This table collects r2SCAN+D3(BJ)-ATM results for the electronic permittivity and volume per atom of 16 crystals that contain sulfur. I performed the calculations with the unnamed plane-wave code.

\begin{tabular}{lrrr}
\hline
crystal & structure & electronic relative permittivity & volume per atom (Å³) \\
\hline
WMoS4 & P-6m2 & 11.1 & 18.171 \\
WS2 & P6\_3/mmc & 10.6 & 18.206 \\
AlGaCu2S4 & I-42m & 6.6 & 18.230 \\
VCu3S4 & P-43m & 7.0 & 19.026 \\
WSeS & Pm & 11.1 & 19.508 \\
NbCu3S4 & P-43m & 6.3 & 20.181 \\
TaCu3S4 & P-43m & 5.9 & 20.271 \\
AlAgS2 & I-42d & 5.3 & 20.974 \\
Ga2S3 & Cc & 5.5 & 21.528 \\
GeS2 & P4\_2/nmc & 5.5 & 22.358 \\
Ge3SnS8 & I-42m & 5.6 & 23.318 \\
Al4Se3S & P3m1 & 5.7 & 24.282 \\
GeSnS4 & I4\_1/a & 5.6 & 24.303 \\
CdS & wurtzite & 5.4 & 25.104 \\
GeSn3S8 & I-42m & 5.7 & 25.174 \\
SnS2 & P4\_2/nmc & 5.7 & 26.066 \\
\hline
\end{tabular}

Along the series VCu3S4 7.0, NbCu3S4 6.3, TaCu3S4 5.9, the electronic permittivity falls at every step. Crystals with a larger volume per atom tend to have a lower electronic permittivity. An exception is found for GeSn3S8 and AlAgS2: the volume per atom of GeSn3S8 is larger (25.174 Å³ against 20.974 Å³), yet its electronic permittivity is higher (5.7 against 5.3).